The table below gives the density and mean nearest-neighbour distance of 11 crystals that contain silver, all calculated with r2SCAN in VASP.

| crystal | structure | density (g/cm³) | mean nearest-neighbour distance (Å) |
|---|---|---|---|
| AgSbS2 | I4_1/amd | 5.769 | 2.733 |
| La3AgSiS7 | P6_3 | 4.661 | 2.430 |
| In2NiAg3 | Pm | 9.669 | 2.795 |
| AlCdAgTe3 | Cm | 5.411 | 2.676 |
| CuAg3Ge2S6 | P1 | 4.761 | 2.292 |
| TiAlAg | P6_3/mmc | 6.136 | 2.674 |
| Ag2GePbTe4 | Ama2 | 6.582 | 2.703 |
| NaAgGeS3 | P2_1 | 3.507 | 2.337 |
| InCoAgAu | F-43m | 11.674 | 2.807 |
| Al6Cu2Ag | P2/m | 4.285 | 2.527 |
| Cu3AgI4 | P-43m | 5.742 | 2.645 |

- There is a general tendency for the mean nearest-neighbour distance to be larger in crystals with a higher density.
- Compared with Al6Cu2Ag, CuAg3Ge2S6 has the higher density (4.761 g/cm³ against 4.285 g/cm³) and yet the smaller mean nearest-neighbour distance (2.292 Å against 2.527 Å).
- In this table the highest density belongs to InCoAgAu (11.674 g/cm³) and the lowest to NaAgGeS3 (3.507 g/cm³).
- A mean density of 4.675 g/cm³ is found for the 4 crystals that contain sulfur, and one of 7.071 g/cm³ for the remainder.